For 10 crystals of space group C2/m, MACE-MPA-0 calculations in MACE yield the shear modulus, density and maximum zone-centre phonon frequency without LO shift shown in the table.

```
crystal,shear modulus (GPa),density (g/cm³),"max. phonon at Γ, no LO shift (cm⁻¹)"
Al4SiO8,107.3,3.44,896.68
AlInCu2O4,51.7,5.61,653.78
LaLuS3,15.2,5.50,320.32
CoRuSi4,46.2,5.44,358.75
Co2NiIrSi8,52.2,6.00,370.78
NbW3Si8,179.3,8.76,398.24
Ti2W3Si4,69.0,9.67,382.15
Ti2NbAl9,95.3,3.85,367.22
TlBiTeSe,14.7,7.66,137.00
VMnSi4,119.6,5.01,375.33
```

The table shows no clear relation between the density and the shear modulus.